We list 9 crystals that contain cadmium in the table below. Each row shows the volume per atom and band gap of one crystal. These values were computed with MS0 in VASP 6.6.1.

| crystal | volume per atom (Å³) | band gap (eV) |
|---|---|---|
| Mg3Cd2O5 (R-3m) | 10.9 | 2.2 |
| LiInCd2Se4 (I-42m) | 27.6 | 1.6 |
| CdTe (zinc blende) | 34.8 | 1.0 |
| InCd2AgSe4 (I-42m) | 28.5 | 0.5 |
| CdTe (P3_121) | 31.1 | 0.3 |
| InCd2CuSe4 (I-42m) | 26.7 | 0.2 |
| Zn2Cd2TeS3 (P3m1) | 24.7 | 0.0 |
| MgCdGe (half-Heusler) | 22.0 | 0.0 |
| InCd2AuSe4 (I-42m) | 28.1 | 0.0 |

Sorting these crystals by band gap gives no clear pattern in the volume per atom.